For 8 point defects in crystals that contain silicon, we calculated maximum shift of a host atom and maximum gap near the Fermi level with GFN1-xTB as implemented in tblite 0.8.0, and the results are collected below.

\begin{tabular}{lrrrr}
\hline
crystal & crystal structure & defect & max. shift of a host atom (Å) & max. gap near the Fermi level (eV) \\
\hline
Si4SnC5 & P3m1 & C-on-Si antisite (site 2 of 4), cell of 40 atoms & 0.29 & 1.58 \\
Si4PbC5 & R3m & Pb interstitial, cell of 31 atoms & 1.53 & 1.03 \\
Si7SnC8 & Pm & Si vacancy (site 1 of 7), cell of 31 atoms & 0.30 & 1.59 \\
Si3Ge2C5 & R3m & C vacancy (site 2 of 5), cell of 39 atoms & 0.40 & 0.82 \\
HfSi4GeN8 & Pm & N vacancy (site 8 of 8), cell of 41 atoms & 0.22 & 1.55 \\
Si5SnC6 & P3m1 & C vacancy (site 6 of 6), cell of 35 atoms & 0.59 & 0.79 \\
Si2GeN4 & Cc & Si interstitial, cell of 29 atoms & 0.77 & 2.20 \\
Si3Ge & R3m & Ge interstitial, +1\% biaxial strain in the (0001) plane, cell of 53 atoms & 0.16 & 0.30 \\
\hline
\end{tabular}

The largest maximum gap near the Fermi level in the table belongs to the Si interstitial in Si2GeN4 (2.20 eV), the smallest to the Ge interstitial in Si3Ge (0.30 eV). There is no obvious pattern linking the maximum shift of a host atom to the maximum gap near the Fermi level in these results.